Calculated densities of states near the Fermi level for crystals that contain antimony

For 13 crystals that contain antimony, the densities of states near the Fermi level given below were calculated with PBEsol using SIESTA 5.4.2. The mean atomic mass needs no calculation beyond the formula itself.

| crystal | structure | mean atomic mass (u) | DOS within 0.2 eV of the Fermi level (states/eV per atom) |
|---|---|---|---|
| Ga3Sb2P | P3m1 | 80.6 | 0.044 |
| Al4SbP3 | R3m | 40.3 | 0.047 |
| AlGaSbN | Pmc2_1 | 58.1 | 0.225 |
| CdCoSb2S2 | Pm | 79.8 | 0.276 |
| ZnSiSb2 | P3m1 | 84.2 | 0.293 |
| Li2CuSb | Heusler | 49.8 | 0.310 |
| SbTe2I | Pmma | 126.0 | 0.325 |
| Pb3SbP | Pmm2 | 154.9 | 0.326 |
| InAlSb2 | Cm | 96.3 | 0.416 |
| GaSb | P4/mmm | 95.7 | 0.456 |
| LaSb2 | Cmcm | 127.5 | 0.503 |
| RbMnSb | P4/nmm | 87.4 | 0.686 |
| Zr4Sb4C | I4/mmm | 96.0 | 0.785 |

Of all entries, Zr4Sb4C has the highest density of states near the Fermi level (0.785 states/eV per atom) and Ga3Sb2P has the lowest (0.044 states/eV per atom). Comparing any two crystals, the one with the higher density of states near the Fermi level usually has the higher mean atomic mass too. RbMnSb and SbTe2I go against this tendency: RbMnSb has the higher density of states near the Fermi level (0.686 states/eV per atom against 0.325 states/eV per atom), yet its mean atomic mass, 87.4 u, is lower than that of SbTe2I, 126.0 u. Of the crystals listed, 3 contain phosphorus. Their mean density of states near the Fermi level is 0.139 states/eV per atom, compared with 0.427 states/eV per atom for the others.